Results for crystals of space group R-3m: elastic constant C13, lattice thermal conductivity at 300 K and basal-plane thermal expansion coefficient at 300 K

The elastic constant C13, lattice thermal conductivity at 300 K and basal-plane thermal expansion coefficient at 300 K in the following table are calculated values. They were obtained with PET-OMAD-S in UPET for 8 crystals of space group R-3m.

| crystal | C13 (GPa) | lattice thermal conductivity at 300 K (W/(m K)) | basal-plane thermal expansion coefficient at 300 K (×10⁻⁶/K) |
|---|---|---|---|
| K4BeP2 | 7.22 | 1.06 | 39 |
| YTlTe2 | 25.94 | 1.14 | 26 |
| Ca2AsI | 15.40 | 1.78 | 16 |
| LiAlO2 | 24.75 | 19.81 | 13 |
| Sc2AlInN4 | 102.29 | 8.65 | 10 |
| ScGaN2 | 106.82 | 10.98 | 10 |
| Sc2GaInN4 | 100.32 | 7.12 | 10 |
| Al4C3 | 53.65 | 22.03 | 6 |

The basal-plane thermal expansion coefficient at 300 K ranges from 6 ×10⁻⁶/K for Al4C3 to 39 ×10⁻⁶/K for K4BeP2. In most cases, the crystals whose lattice thermal conductivity at 300 K is higher are those whose basal-plane thermal expansion coefficient at 300 K is smaller. Not every pair fits. Take LiAlO2 (lattice thermal conductivity at 300 K 19.81 W/(m K), basal-plane thermal expansion coefficient at 300 K 13 ×10⁻⁶/K) and Sc2AlInN4 (lattice thermal conductivity at 300 K 8.65 W/(m K), basal-plane thermal expansion coefficient at 300 K 10 ×10⁻⁶/K): LiAlO2 has the higher lattice thermal conductivity at 300 K, yet its basal-plane thermal expansion coefficient at 300 K is larger. Averaged over the 3 crystals that contain aluminium, the basal-plane thermal expansion coefficient at 300 K comes to 10 ×10⁻⁶/K. The other crystals average 20 ×10⁻⁶/K.